### Crystals that contain nitrogen: densities

The values in the table are not measured but calculated: densities for 8 crystals that contain nitrogen, obtained with PBE in the unnamed code. The mean atomic mass is not a result of the calculations. It follows directly from the chemical formula. Calculations of this kind do not tell us whether all of these crystals can be made. Some of them exist only on paper.

```
crystal              mean atomic mass (u)  density (g/cm³)
H4C6NClO2 (P1)                      11.25             1.32
Ba2MgAlC6N6 (Fm-3m)                 30.13             2.68
Ni2N (P4/mmm)                       43.80             6.19
Y3AlN4 (Pm-3m)                      43.72             5.32
GaIn3Sb2N2 (P3m1)                   85.71             6.59
Ga4As3N (P4/mmm)                    64.71             5.90
Al2GaN3 (Cmc2_1)                    27.62             4.17
Hf2TaN2 (P6/mmm)                   113.19            12.36
```

Looking down the density column, the largest value belongs to Hf2TaN2 (12.36 g/cm³) and the smallest to H4C6NClO2 (1.32 g/cm³). Crystals with a higher mean atomic mass mostly have a higher density as well.

Not every pair follows this. Although Ba2MgAlC6N6 has a higher mean atomic mass than Al2GaN3 (30.13 u against 27.62 u), its density is lower (2.68 g/cm³ against 4.17 g/cm³). Why is Ba2MgAlC6N6 less dense than Al2GaN3 when its atoms are heavier? Its atoms take up more room, 18.65 Å³ against 11.01 Å³ per atom, and that accounts for the difference.